### Sulfur-doped crystals and their distance to the site's neighbours, change in volume per atom and substitution energy

This table covers 17 sulfur-doped crystals. It gives their distance to the site's neighbours, change in volume per atom and substitution energy, calculated with SevenNet-0. The program was SevenNet 0.13.0.

```
crystal     crystal structure                                                               defect  mean distance to neighbours (Å)  change in volume (%)  substitution energy (eV)
Sc2GaIn2N5                 Cm                                            S-doped, cell of 30 atoms                            2.549                   6.0                     0.600
MgSnN2                    R3m                                            S-doped, cell of 28 atoms                            2.440                   3.2                    -1.355
GaIn5N6                  Pmm2                                            S-doped, cell of 24 atoms                            2.521                   3.9                    -0.420
GaAgSe2                 I-42d                                            S-doped, cell of 32 atoms                            2.467                  -1.0                    -0.069
HfN                 NiAs type    S-doped, −3% biaxial strain in the (0001) plane, cell of 36 atoms                            2.400                   1.5                     2.724
HfB2                   P6/mmm                                            S-doped, cell of 54 atoms                            1.928                   1.1                     1.953
Al4InSb5                  R3m                                            S-doped, cell of 30 atoms                            2.409                  -2.8                    -0.745
InAgSe2O8                C2/m                                            S-doped, cell of 48 atoms                            2.096                   1.3                     1.314
ZrHfTiN3                 Imm2                                            S-doped, cell of 30 atoms                            2.433                   2.5                     1.695
AlCuSe2                 I-42d                                            S-doped, cell of 32 atoms                            2.303                  -1.1                    -0.307
SrSnF4                   R-3m                                            S-doped, cell of 24 atoms                            2.734                   6.8                     3.712
Sc3AlN4                  Pmmm  S-doped, +0.75% biaxial strain in the (100) plane, cell of 32 atoms                            2.381                   2.1                     1.380
PbF2                     R-3m     S-doped, −3% biaxial strain in the (111) plane, cell of 24 atoms                            3.016                   5.3                     4.312
InCuSe2                 I-42d                                            S-doped, cell of 32 atoms                            2.426                  -1.0                    -0.078
Ca6PtO8                 Fm-3m                                            S-doped, cell of 60 atoms                            2.564                   2.7                     3.864
SrTiO3                 I4/mcm                                            S-doped, cell of 40 atoms                            2.307                   3.3                     3.867
SrCa4O5                  C2/m                                            S-doped, cell of 30 atoms                            2.671                   4.3                     2.967
```

The largest change in volume per atom belongs to S-doped SrSnF4, at 6.8 %. The smallest change in volume per atom belongs to S-doped Al4InSb5, at -2.8 %. In most cases a larger change in volume per atom goes with a larger distance to the site's neighbours. This is a tendency, not a law. Not every pair fits. For S-doped SrTiO3 the change in volume per atom is 3.3 % and the distance to the site's neighbours is 2.307 Å. For S-doped GaAgSe2 they are -1.0 % and 2.467 Å. The distance to the site's neighbours of S-doped SrTiO3 is smaller, although its change in volume per atom is larger. Crystals that contain selenium: 4 entries, mean change in volume per atom -0.5 %. All others: mean change in volume per atom 3.1 %.

Defect energies here are for neutral defects. Atoms are exchanged with the pure elements.